Calculations with PET-OMat-S in UPET gave the distance to the site's neighbours and substitution energy shown here. The table contains 16 platinum-doped crystals that contain nickel.

| crystal | crystal structure | defect | mean distance to neighbours (Å) | substitution energy (eV) |
|---|---|---|---|---|
| CoNiSi4 | P4/mmm | Pt-doped, cell of 24 atoms | 2.4640 | 0.0 |
| ZrNi2 | cubic Laves | Pt-doped, cell of 24 atoms | 2.5435 | -1.0 |
| Ni3Cu3Sn2 | Pmm2 | Pt-doped, cell of 32 atoms | 2.7312 | -0.6 |
| Fe2Ni | I4/mmm | Pt-doped, −2% biaxial strain in the (001) plane, cell of 27 atoms | 2.5617 | -0.2 |
| Ta2Ni | I4/mcm | Pt-doped, cell of 24 atoms | 2.6633 | -0.6 |
| NiMoP | P-62m | Pt-doped, cell of 27 atoms | 2.6655 | 0.8 |
| Ni | fcc | Pt-doped, cell of 27 atoms | 2.5317 | -0.2 |
| LaNi2Ge2 | I4/mmm | Pt-doped, cell of 25 atoms | 2.5253 | -0.5 |
| CoNi2Si6 | P-3m1 | Pt-doped, cell of 36 atoms | 2.4723 | 0.0 |
| Al2NiAgRu | I4mm | Pt-doped, cell of 25 atoms | 2.8488 | -1.1 |
| In2Ni | I4/mcm | Pt-doped, cell of 24 atoms | 2.8150 | -0.7 |
| NiPdSiGe | P2_1 | Pt-doped, cell of 32 atoms | 2.6649 | -0.3 |
| NiSi | P2_13 | Pt-doped, cell of 32 atoms | 2.5203 | 0.3 |
| HfNi5 | F-43m | Pt-doped, cell of 24 atoms | 2.8175 | -1.0 |
| Ga5Ni | I4/mcm | Pt-doped, cell of 24 atoms | 2.6868 | -0.8 |
| AlCo2Ni | I4/mmm | Pt-doped, cell of 32 atoms | 2.5866 | -0.4 |

The largest value of the distance to the site's neighbours is 2.8488 Å, for Pt-doped Al2NiAgRu. The smallest is 2.4640 Å, for Pt-doped CoNiSi4. In most cases, the crystal with the larger distance to the site's neighbours has the lower substitution energy. Some pairs break this pattern. Against the trend, the substitution energy of Pt-doped NiMoP is higher than that of Pt-doped LaNi2Ge2, at 0.8 eV against -0.5 eV. This holds although the distance to the site's neighbours of Pt-doped NiMoP is larger, at 2.6655 Å against 2.5253 Å. Another exception is the pair of Pt-doped Ni3Cu3Sn2 and Pt-doped ZrNi2. Pt-doped Ni3Cu3Sn2 has the larger distance to the site's neighbours, with 2.7312 Å against 2.5435 Å. Yet the substitution energy of Pt-doped Ni3Cu3Sn2 is higher, with -0.6 eV against -1.0 eV. The mean distance to the site's neighbours is 2.5076 Å for the 3 crystals that contain cobalt. It is 2.6597 Å for the remaining crystals. The distance to the site's neighbours is almost equal for Pt-doped ZrNi2 (2.5435 Å) and Pt-doped Ni (2.5317 Å). The substitution energy is -1.0 eV for Pt-doped ZrNi2 and -0.2 eV for Pt-doped Ni.

Each defect is neutral. Its energy is computed for atoms exchanged with the pure elements.